Listed below are the calculated shear modulus, formation energy, maximum zone-centre phonon frequency without LO shift and minimum optical phonon frequency of 10 crystals that contain silicon. The calculations were done with PBEsol in VASP 6.6.1.

```
crystal,structure,shear modulus (GPa),formation energy (eV/atom),"max. phonon at Γ, no LO shift (cm⁻¹)",min. optical phonon at Γ (cm⁻¹)
Cr6InSi,Pm-3,116.59,0.0164,382.4,144
Ni2SiGe,P2_1/m,77.04,-0.4791,388.5,127
HfMoSi,Ima2,109.64,-0.5942,413.3,123
TlSiP,R3m,34.36,0.1910,456.9,30
NiRuSiGe,Pmn2_1,101.81,-0.4975,475.8,102
NbWSi,P-62m,124.21,-0.4934,486.6,119
ScCu2Si2,I4/mmm,72.62,-0.5560,521.0,140
Si4SnC5,I-4,159.92,-0.0363,815.7,224
SiGeO4,Pmmm,165.19,-2.2656,892.7,159
Cu2SiO3,Cmc2_1,18.53,-1.5111,1019.6,65
```

The shear modulus is highest for SiGeO4 (165.19 GPa) and lowest for Cu2SiO3 (18.53 GPa). Looking down the table, one sees that the shear modulus mostly follows the minimum optical phonon frequency: crystals with a higher minimum optical phonon frequency usually have a higher shear modulus. A comparison of ScCu2Si2 with NbWSi runs against this tendency: ScCu2Si2 has a higher minimum optical phonon frequency (140 cm⁻¹ against 119 cm⁻¹), and yet its shear modulus, 72.62 GPa, is lower than the 124.21 GPa of NbWSi.